Crystals that contain boron: calculated effective hole mass, mean nearest-neighbour distance and density

The values in the table were obtained from LDA calculations in SIESTA 5.4.2 and cover the effective hole mass, mean nearest-neighbour distance and density of 17 crystals that contain boron. The mean atomic mass in the table was not a result of the calculations but followed from the formula of each crystal.

| crystal | structure | hole mass (mₑ) | mean atomic mass (u) | mean nearest-neighbour distance (Å) | density (g/cm³) |
|---|---|---|---|---|---|
| Al2In3BAs6 | Cm | 0.083 | 71.6 | 2.3346 | 5.084 |
| Ga2BSbAs2 | P3m1 | 0.137 | 70.3 | 2.2861 | 5.607 |
| AlGa2BAs4 | Pm | 0.156 | 59.6 | 2.2671 | 4.941 |
| Al3B2As3P2 | R3m | 0.299 | 38.9 | 2.1871 | 3.619 |
| Ga2BAs2P | Imm2 | 0.178 | 55.2 | 2.1701 | 5.027 |
| AlBSbP | P3m1 | 0.287 | 47.6 | 2.1508 | 4.144 |
| GaBSbP | P3m1 | 0.240 | 58.3 | 2.1433 | 5.155 |
| AlB7P8 | Imm2 | 0.740 | 21.9 | 1.8916 | 2.227 |
| Sc3BN4 | Cmc2_1 | 1.249 | 25.2 | 1.8327 | 3.808 |
| AlB2PN2 | I-4m2 | 0.375 | 17.9 | 1.7535 | 3.264 |
| Al3BN4 | Cm | 0.825 | 18.5 | 1.7208 | 3.377 |
| KMgBO3 | P6_3/mmc | 1.201 | 20.4 | 1.7091 | 3.177 |
| InBN2 | R3m | 0.410 | 38.4 | 1.6960 | 6.229 |
| B2CS | R3m | 0.403 | 16.4 | 1.6855 | 3.084 |
| AlBN2 | R3m | 0.949 | 16.5 | 1.6351 | 3.406 |
| AlB3N4 | Cm | 0.962 | 14.4 | 1.5899 | 3.493 |
| BN | wurtzite | 0.702 | 12.4 | 1.5540 | 3.543 |

The largest effective hole mass in the table was found for Sc3BN4 (1.249 mₑ), the smallest effective hole mass for Al2In3BAs6 (0.083 mₑ). On the whole, the mean nearest-neighbour distance was smaller where the effective hole mass was larger, although the tendency was not strict. Comparing Sc3BN4 with BN went against the tendency: the effective hole mass of Sc3BN4 was larger (1.249 mₑ against 0.702 mₑ), yet its mean nearest-neighbour distance was larger (1.8327 Å against 1.5540 Å). Averaged over the 5 crystals that contain arsenic, the effective hole mass was 0.171 mₑ. For the other crystals, the mean was 0.695 mₑ. With LDA, volumes tend to come out slightly too small, which leaves the densities slightly too high.